**Shear modulus and lattice parameter a of crystals of space group Fmm2 that contain arsenic**

The following table collects the shear modulus and lattice parameter a for 9 crystals of space group Fmm2 that contain arsenic. Every entry comes from a calculation with PET-OMAD-S in UPET.

| crystal | shear modulus (GPa) | a (Å) |
|---|---|---|
| Ga2In2As3N | 35.6 | 7.852 |
| Al2Ga2SbAs3 | 35.2 | 8.189 |
| Al3GaSb2As2 | 32.3 | 8.348 |
| Al8Bi2Sb3As3 | 28.0 | 8.492 |
| Al2GaInSb2As2 | 27.9 | 8.464 |
| Al2In2SbAs3 | 27.7 | 8.441 |
| Al2In2Sb3As | 24.3 | 8.756 |
| Al4In4Sb7As | 23.4 | 8.841 |
| Na3As2PI2 | 7.2 | 8.654 |

In most rows, the shear modulus is lower when the lattice parameter a is larger. This is a tendency rather than a strict rule. A departure from this is found for Al8Bi2Sb3As3 and Al2In2SbAs3. Although the lattice parameter a of Al8Bi2Sb3As3 is larger (8.492 Å versus 8.441 Å), its shear modulus is higher (28.0 GPa versus 27.7 GPa). Reading down the shear modulus column, Ga2In2As3N has the highest value at 35.6 GPa, and Na3As2PI2 has the lowest at 7.2 GPa. The mean shear modulus is 32.8 GPa for the 4 crystals that contain gallium and 22.1 GPa for those that do not.